Crystals with the wurtzite structure, with mean nearest-neighbour distance and lattice parameter c

Listed: mean nearest-neighbour distance and lattice parameter c of 10 crystals with the wurtzite structure, computed with MACE-MPA-0 in MACE. The mean atomic mass column is fixed by composition and is not a result of the calculations.

| crystal | mean atomic mass (u) | mean nearest-neighbour distance (Å) | c (Å) |
|---|---|---|---|
| TaAs | 127.9 | 2.58 | 8.96 |
| WP | 107.4 | 2.39 | 8.19 |
| MgTe | 76.0 | 2.82 | 7.51 |
| GaAs | 72.3 | 2.49 | 6.66 |
| CuBr | 71.7 | 2.48 | 6.70 |
| InN | 64.4 | 2.19 | 5.79 |
| MgSe | 51.6 | 2.60 | 6.89 |
| TiS | 40.0 | 2.36 | 7.33 |
| BeS | 20.5 | 2.12 | 5.69 |
| AlN | 20.5 | 1.90 | 5.03 |

At 2.82 Å, the mean nearest-neighbour distance of MgTe is the largest in the table. The smallest is that of AlN, at 1.90 Å. A tendency is seen: as the lattice parameter c rises, the mean nearest-neighbour distance mostly rises with it. Compare WP (lattice parameter c 8.19 Å, mean nearest-neighbour distance 2.39 Å) with MgSe (lattice parameter c 6.89 Å, mean nearest-neighbour distance 2.60 Å). WP has the larger lattice parameter c, yet the smaller mean nearest-neighbour distance.